## Crystals of space group P-3m1, calculated formation energy, effective electron mass, effective hole mass and minimum direct gap

The table lists formation energy, effective electron mass, effective hole mass and minimum direct gap for 11 crystals of space group P-3m1, calculated with PBEsol in GPAW.

```
crystal     formation energy (eV/atom)  electron mass (mₑ)  hole mass (mₑ)  minimum direct gap (eV)
CaCu2Se2                         -0.84               0.098           0.226                      0.7
CaCu2S2                          -1.00               0.181           0.387                      1.1
Cd2PbS3                          -0.55               0.222           0.468                      1.2
Mg3Te2Se                         -0.95               0.234           0.316                      1.5
Mg4ZnCdO6                        -2.22               0.364           1.228                      2.2
KAgCl2                           -1.16               0.365           1.364                      2.6
Sr3Hf2SnO9                       -3.03               0.379           1.177                      4.5
ScIn2BiO6                        -1.91               0.409           1.604                      2.1
CaCu2Te2                         -0.61               0.417           0.211                      1.1
Ba3ZrHf2O9                       -3.40               0.466           1.166                      3.5
Ca3ZrTi2O9                       -3.18               0.604           1.300                      2.4
```

In most cases a crystal with a higher formation energy has a smaller minimum direct gap. The trend does not hold for Cd2PbS3 and CaCu2Se2. Cd2PbS3 has the higher formation energy, -0.55 eV/atom against -0.84 eV/atom, but its minimum direct gap is larger, 1.2 eV against 0.7 eV. At 4.5 eV, the minimum direct gap of Sr3Hf2SnO9 is the largest minimum direct gap in the table. At 0.7 eV, that of CaCu2Se2 is the smallest minimum direct gap. The 5 crystals that contain oxygen have a mean minimum direct gap of 2.9 eV, the others one of 1.4 eV.